Below are mean nearest-neighbour distance, net spin moment per atom and density of 9 crystals that contain nickel. None of the values is measured. They were computed in VASP with PBEsol. The mean atomic mass is not a calculated result. It follows from the formula.

| crystal | structure | mean atomic mass (u) | mean nearest-neighbour distance (Å) | net moment per atom (μB) | density (g/cm³) |
|---|---|---|---|---|---|
| Dy2NiIr | Heusler | 143.98 | 2.890 | 2.41 | 12.9 |
| MnNi5PdPt | Pmmm | 81.24 | 2.491 | 0.83 | 11.4 |
| MnCo2Ni2Ru5 | P4/mmm | 79.55 | 2.493 | 0.62 | 10.9 |
| Ta8NiC4S8 | R-3m | 86.23 | 2.282 | 0.03 | 9.8 |
| MnFeCoNi | P2/m | 57.10 | 2.440 | 0.99 | 9.2 |
| CrFe2Co2Ni7 | P-4m2 | 57.70 | 2.450 | 1.03 | 9.1 |
| Fe6CoNi5 | P4/mmm | 57.29 | 2.475 | 1.66 | 8.8 |
| GdNi2B2C | I4/mmm | 51.38 | 1.853 | 1.17 | 8.0 |
| SrNiO2 | Pnma | 44.58 | 2.106 | 0.32 | 6.0 |

The mean nearest-neighbour distance and the density tend to rise together. Crystals with a larger mean nearest-neighbour distance mostly have a higher density. Fe6CoNi5 and Ta8NiC4S8 form an exception. Fe6CoNi5 has a larger mean nearest-neighbour distance (2.475 Å against 2.282 Å). Its density is lower all the same (8.8 g/cm³ against 9.8 g/cm³). Dy2NiIr has the largest mean nearest-neighbour distance in the table: 2.890 Å. GdNi2B2C has the smallest: 1.853 Å.